**Crystals that contain titanium and their densities**

We look at the densities of 14 crystals that contain titanium. The numbers are calculated, not measured. The method is PBEsol, and the program is GPAW 26.7.0. Unlike the other columns, the mean atomic mass is not computed. It is taken from the formula.

```
crystal             density (g/cm³)  mean atomic mass (u)
TiVCrN3 (P-3m1)               6.084                 32.14
Y4Ti3SnO14 (R-3m)             5.383                 38.27
ZrTiSi4 (F222)                4.611                 41.91
La2TiZnO6 (P4/mmm)            6.727                 48.71
TiPbSO2 (P4mm)                6.463                 63.83
ZrTiPb2O6 (P4mm)              7.991                 64.95
Ti2Ta3C5 (C2/m)              10.959                 69.86
TiTaWC3 (Imm2)               12.000                 74.78
LaTiGa4 (P6/mmm)              6.804                 77.61
HfTiCu2Ge2 (I4mm)             9.179                 83.12
TiTaGe2 (Immm)                9.716                 93.52
TiPt (P4/mmm)                13.112                121.47
TiOs2 (P6_3/mmc)             15.470                142.78
TiTaRe2 (Pmmm)               16.274                150.31
```

A higher mean atomic mass usually means a higher density in this table. The link is a tendency, not an exact one. ZrTiSi4 and TiVCrN3 do not fit the tendency. ZrTiSi4 has a higher mean atomic mass (41.91 u, against 32.14 u for TiVCrN3). Its density is lower all the same (4.611 g/cm³, against 6.084 g/cm³).

The atoms of ZrTiSi4 are heavier than those of TiVCrN3. Yet ZrTiSi4 is the less dense of the two. The reason is volume. Each atom of ZrTiSi4 takes up 15.1 Å³, against 8.8 Å³ for TiVCrN3. Density is mean atomic mass over volume per atom, so the extra room decides. We see the same break with LaTiGa4 and Ti2Ta3C5. For LaTiGa4, the mean atomic mass is 77.61 u. For Ti2Ta3C5, it is 69.86 u. So LaTiGa4 has the higher mean atomic mass of the two. Still, its density is lower: 6.804 g/cm³ for LaTiGa4 and 10.959 g/cm³ for Ti2Ta3C5. LaTiGa4 is less dense than Ti2Ta3C5, even with heavier atoms. The explanation lies in how much room they take. In LaTiGa4, each atom occupies 18.9 Å³. In Ti2Ta3C5, each occupies 10.6 Å³. With density set by mass over volume per atom, this is the full reason. TiTaRe2 has the highest density here, 16.274 g/cm³. ZrTiSi4 has the lowest, 4.611 g/cm³.

Keep one limit in mind. Such calculations cannot show that every crystal here can be made. Some have only been described on paper.